Calculated maximum gap near the Fermi level, defect formation energy and maximum atomic spin moment of point defects in crystals that contain aluminium

The 12 point defects in crystals that contain aluminium in the table are listed with their maximum gap near the Fermi level, defect formation energy and maximum atomic spin moment. These were obtained from calculations with r2SCAN in VASP.

```
crystal     crystal structure                                               defect  max. gap near the Fermi level (eV)  defect formation energy (eV)  max. spin moment of an atom (μB)
TaNbAl2O8                Pnc2                         Ta vacancy, cell of 47 atoms                                 1.6                          18.2                             1.041
BaAlBO3F2               P-62c                         Al vacancy, cell of 47 atoms                                 5.6                          12.9                             0.656
Sc3Al2GaN6                 R3                         Sc vacancy, cell of 23 atoms                                 1.4                          10.0                             0.552
YAlO3                     R32                         Al vacancy, cell of 39 atoms                                 4.3                           9.9                             0.426
GaAlN2                    R3m  N vacancy (next to 3 Al and 1 Ga), cell of 27 atoms                                 2.5                           5.9                             0.194
AlGaAg2S4                 I-4                         Ga vacancy, cell of 31 atoms                                 1.8                           5.0                             0.246
Al4As3P                 P-43m                         Al vacancy, cell of 31 atoms                                 1.0                           4.8                             0.314
Al3GaAs2P2                 Pm                         Ga vacancy, cell of 31 atoms                                 1.1                           4.7                             0.293
Al3As2P                 I-4m2                  Al-on-As antisite, cell of 30 atoms                                 0.5                           4.3                             0.178
AlGaAsP                   R3m                         As vacancy, cell of 27 atoms                                 1.0                           4.1                             0.225
AlBN2                  Pmc2_1                     H interstitial, cell of 65 atoms                                 2.7                           3.4                             0.295
NaAlI4                   Pnma            I vacancy (site 1 of 3), cell of 23 atoms                                 1.5                           2.8                             0.202
```

Highest value of maximum atomic spin moment: the Ta vacancy in TaNbAl2O8, 1.041 μB. Lowest value: the Al-on-As antisite in Al3As2P, 0.178 μB. Crystals with a higher defect formation energy mostly have a larger maximum atomic spin moment as well. The N vacancy in GaAlN2 and the H interstitial in AlBN2 run against this tendency. The N vacancy in GaAlN2 has the higher defect formation energy, 5.9 eV against 3.4 eV, but its maximum atomic spin moment, 0.194 μB, is smaller than the 0.295 μB of the H interstitial in AlBN2. The 3 crystals that contain oxygen have a mean maximum atomic spin moment of 0.708 μB. The others have a mean of 0.278 μB.

Defect energies are for neutral defects, with atoms exchanged with the pure elements.